## Table: maximum zone-centre phonon frequency without LO shift, longitudinal speed of sound and density for crystals that contain cobalt

The maximum zone-centre phonon frequency without LO shift, longitudinal speed of sound and density of 9 crystals that contain cobalt follow, all computed in MACE with MACE-MPA-0.

| crystal | max. phonon at Γ, no LO shift (cm⁻¹) | longitudinal speed of sound (km/s) | density (g/cm³) |
|---|---|---|---|
| CoW7 (Cmmm) | 183.8 | 5.035 | 17.98 |
| Co2PdPt (Pmmm) | 203.2 | 5.054 | 12.91 |
| FeCoNiPd (Pmmm) | 234.9 | 5.706 | 9.28 |
| BaFeCoAs2 (I-4m2) | 266.5 | 4.434 | 6.75 |
| InCoNi2Sb (P3m1) | 270.6 | 4.623 | 8.72 |
| BeCoNiGe (F-43m) | 322.3 | 6.017 | 7.91 |
| Co3Pd2Si10 (C2/m) | 361.8 | 6.776 | 5.23 |
| CoNi5Ir2Si8 (Pm) | 396.5 | 5.827 | 7.87 |
| VCo6Si6 (P6/mmm) | 453.6 | 7.130 | 6.31 |

Of all entries, VCo6Si6 has the highest longitudinal speed of sound, 7.130 km/s, and BaFeCoAs2 the lowest, 4.434 km/s. As a rule, where the maximum zone-centre phonon frequency without LO shift is higher, the longitudinal speed of sound is higher too. Compare BaFeCoAs2 with CoW7: the maximum zone-centre phonon frequency without LO shift of BaFeCoAs2 is higher at 266.5 cm⁻¹ (against 183.8 cm⁻¹), but its longitudinal speed of sound of 4.434 km/s is lower than the 5.035 km/s of CoW7. Another case: InCoNi2Sb shows a higher maximum zone-centre phonon frequency without LO shift than Co2PdPt does (270.6 cm⁻¹ and 203.2 cm⁻¹), and still its longitudinal speed of sound, at 4.623 km/s, is lower than the 5.054 km/s of Co2PdPt. Of the crystals listed, 3 contain silicon. Their mean longitudinal speed of sound is 6.578 km/s, that of the others 5.145 km/s.